For 10 crystals of three elements, minimum direct gaps were calculated with LDA using ABINIT 10.8.3. The results are given below. Structures used in these calculations had been relaxed with PBEsol. Mean atomic masses are obtained from the formulas, not from the calculations.

| crystal | mean atomic mass (u) | minimum direct gap (eV) |
|---|---|---|
| AlGa2P3 (I-4m2) | 43 | 1.7 |
| PbTiO3 (Amm2) | 61 | 2.3 |
| ScAlP2 (P3m1) | 33 | 1.7 |
| K2TeCl6 (Fm-3m) | 46 | 2.6 |
| LiNbO3 (R-3c) | 30 | 1.7 |
| GaAl3N4 (Pm) | 26 | 3.6 |
| Al7InN8 (Cmmm) | 26 | 3.7 |
| LiAsO3 (R-3c) | 26 | 2.3 |
| GaIn3P4 (R3m) | 67 | 0.4 |
| Cd4Te3Se (P-4m2) | 114 | 0.4 |

The 3 crystals that contain phosphorus have a mean minimum direct gap of 1.3 eV. The others have a mean of 2.4 eV. In general, where the mean atomic mass is higher, the minimum direct gap is smaller. Compare K2TeCl6 (mean atomic mass 46 u, minimum direct gap 2.6 eV) with LiNbO3 (mean atomic mass 30 u, minimum direct gap 1.7 eV). Here the crystal with the higher mean atomic mass has the larger minimum direct gap.